Here are the mean nearest-neighbour distance and surface energy of 10 films that contain nickel, as obtained from PET-OMat-S calculations with UPET.

```
crystal          crystal structure    film  mean nearest-neighbour distance (Å)  surface energy (J/m²)
VNi2(001)                     Immm   7.5 Å                                 2.49                    2.5
FeCoNi(010)                   Imm2   5.2 Å                                 2.43                    2.5
NiCu2(010)                    Immm   7.0 Å                                 2.49                    1.9
NiSi(001)                     Pnma  11.3 Å                                 2.28                    1.8
Al4Co2NiPt(110)             P4/mmm   4.0 Å                                 2.48                    1.8
Hf4NiP(101)                 P4/mcc   4.0 Å                                 2.60                    1.7
NiRuGe2(001)                P2_1/m  12.6 Å                                 2.40                    1.4
ZrNi(010)                     Cmcm  20.0 Å                                 2.63                    1.3
Na2LiNi3O6(001)                P-1  18.6 Å                                 1.99                    0.6
NiTe2(10-10)             CdI2 type  13.3 Å                                 2.54                    0.4
```

For this set, knowing the mean nearest-neighbour distance tells you little about the surface energy. Of all entries, ZrNi(010) has the largest mean nearest-neighbour distance (2.63 Å), while the mean nearest-neighbour distance of Na2LiNi3O6(001) is smallest (1.99 Å).